# Band gaps of crystals that contain chlorine

The table below collects the band gaps for 18 crystals that contain chlorine, computed with PBEsol in the unnamed plane-wave code. Unlike the other columns, the mean atomic mass follows from the formula alone.

| crystal | structure | band gap (eV) | mean atomic mass (u) |
|---|---|---|---|
| NiCl3 | P4mm | 0.0 | 41 |
| MoCl6 | P-31m | 1.0 | 44 |
| NbCl5 | C2/m | 2.3 | 45 |
| CuCl | P3_121 | 2.1 | 49 |
| SrCl2 | R-3m | 5.2 | 53 |
| ZrCl2 | R3m | 0.9 | 54 |
| WCl6 | R-3 | 1.7 | 57 |
| Cs2MnCl6 | Fm-3m | 1.5 | 59 |
| RbCl | Pm-3m | 4.9 | 60 |
| CdCl2 | fluorite | 1.5 | 61 |
| CsGeCl3 | R3m | 1.3 | 62 |
| BaClF | P4/nmm | 5.2 | 64 |
| HfCl4 | P2/c | 4.1 | 64 |
| AgCl | P2_1/m | 0.7 | 72 |
| Cs2PdCl4 | P4/mmm | 1.8 | 73 |
| InCl | Cmcm | 0.8 | 75 |
| CsICl2 | R-3m | 2.2 | 83 |
| CsPbCl3 | R-3m | 1.9 | 89 |

Knowing the band gap of one of these crystals wouldn't let us guess its mean atomic mass with any confidence.